## Table of maximum zone-centre phonon frequency without LO shift and formation energy for crystals that contain indium

16 crystals that contain indium were calculated with PET-OMat-S in UPET 0.3.1. The table gives their maximum zone-centre phonon frequency without LO shift and formation energy. The mean atomic mass is derived from the composition alone, not from the calculations.

| crystal | structure | max. phonon at Γ, no LO shift (cm⁻¹) | mean atomic mass (u) | formation energy (eV/atom) |
|---|---|---|---|---|
| Ga2InN3 | P3m1 | 666 | 49 | −0.27 |
| YSc2InN4 | P2/m | 593 | 44 | −1.33 |
| Zr4AlInC2 | P-6m2 | 564 | 66 | −0.72 |
| Al3In4As4P3 | R3m | 433 | 67 | −0.34 |
| GaIn2P3 | I-4m2 | 333 | 65 | −0.27 |
| Al4GaInSb6 | P3m1 | 316 | 85 | −0.13 |
| InP | wurtzite | 312 | 73 | −0.23 |
| Sc4AlInFe2 | Pmmm | 308 | 54 | −0.31 |
| Nb4Zn3In6Si3 | Pmm2 | 290 | 84 | 0.01 |
| LiIn | Fd-3m | 255 | 61 | −0.26 |
| Ga2In2Sb3As | Pmm2 | 210 | 101 | −0.14 |
| GaIn3Sb3As | Pmm2 | 202 | 107 | −0.13 |
| In4NiCu7 | P-3m1 | 190 | 80 | 0.04 |
| NaIn | Fd-3m | 161 | 69 | −0.14 |
| InCuAu2 | I4/mmm | 149 | 143 | −0.09 |
| In2NiAg | F-43m | 143 | 99 | 0.20 |

The maximum zone-centre phonon frequency without LO shift is highest for Ga2InN3 at 666 cm⁻¹ and lowest for In2NiAg at 143 cm⁻¹. Crystals with a higher maximum zone-centre phonon frequency without LO shift mostly have a lower formation energy. The trend breaks for Nb4Zn3In6Si3 and NaIn. Although the maximum zone-centre phonon frequency without LO shift of Nb4Zn3In6Si3 is higher, at 290 cm⁻¹ against 161 cm⁻¹, its formation energy of 0.01 eV/atom is higher than the −0.14 eV/atom of NaIn. Al4GaInSb6 is another exception. Its maximum zone-centre phonon frequency without LO shift is higher than that of LiIn (316 cm⁻¹ against 255 cm⁻¹), yet its formation energy is higher than that of LiIn (−0.13 eV/atom against −0.26 eV/atom).